This table gathers 12 crystals that contain thorium and gives the mean nearest-neighbour distance, density and formation energy of each, as r2SCAN predicts them in the unnamed code.

| crystal | structure | mean nearest-neighbour distance (Å) | density (g/cm³) | formation energy (eV/atom) |
|---|---|---|---|---|
| Th2SiGeTe2 | P4/mmm | 3.0854 | 8.361 | -1.08 |
| ThSiTe | I4/mmm | 3.0692 | 7.971 | -1.02 |
| Th3Au4 | R-3 | 3.0192 | 14.257 | -0.73 |
| ThPSe | P4/nmm | 2.9627 | 8.072 | -1.64 |
| ThGa | Pnma | 2.8753 | 9.743 | -0.61 |
| Th2P2SeS | P2_1/m | 2.8589 | 7.797 | -1.71 |
| ThNiPb | P-62m | 2.8476 | 12.149 | -0.39 |
| ThCu2Pb2 | P4/nmm | 2.7512 | 11.562 | -0.13 |
| ThYP4 | Pmn2_1 | 2.7224 | 5.974 | -1.12 |
| ThCo2 | I4/mmm | 2.5989 | 11.314 | 0.36 |
| ThGa4Co | Cmcm | 2.5545 | 8.938 | -0.47 |
| Th2CoN3 | Immm | 2.1330 | 11.109 | -1.44 |

The largest mean nearest-neighbour distance belongs to Th2SiGeTe2 (3.0854 Å) and the smallest to Th2CoN3 (2.1330 Å). This set of crystals reveals no clear connection between the formation energy and the mean nearest-neighbour distance.